VASP calculations at the optB88-vdW level were carried out for 8 crystals of three elements, and the resulting net spin moment per atom, degree of spin polarisation near the Fermi level and density of states near the Fermi level are tabulated below. Structural relaxation was carried out in advance with PBEsol. The column of mean atomic masses is taken from the formulas and does not stem from the calculations.

```
crystal            net moment per atom (μB)  mean atomic mass (u)  degree of spin polarisation (%)  DOS within 0.2 eV of the Fermi level (states/eV per atom)
Fe3Co2Pd (P4/mmm)                       2.0                 65.30                               61                                                        0.7
FeCo2Pd (P2_1/m)                        1.5                 70.03                               71                                                        1.1
CrGe2Se3 (Immm)                         0.7                 72.36                              100                                                        0.3
Fe4Te3S (Pmm2)                          0.6                 79.78                               14                                                        0.7
MnAlGe (P4/nmm)                         0.6                 51.52                               54                                                        0.5
AlCo2Cu2 (Imm2)                         0.5                 54.39                               38                                                        0.7
ScMnCo (Imma)                           0.4                 52.94                                9                                                        0.9
FePt3B4 (Pm)                            0.1                 85.54                                0                                                        0.3
```

Where the degree of spin polarisation near the Fermi level is higher, the net spin moment per atom is, as a rule, larger too. This tendency is not followed by CrGe2Se3 and Fe3Co2Pd. Although CrGe2Se3 has the higher degree of spin polarisation near the Fermi level (100 % against 61 %), its net spin moment per atom is smaller (0.7 μB against 2.0 μB). The highest degree of spin polarisation near the Fermi level in the table is found for CrGe2Se3 (100 %), the lowest for FePt3B4 (0 %).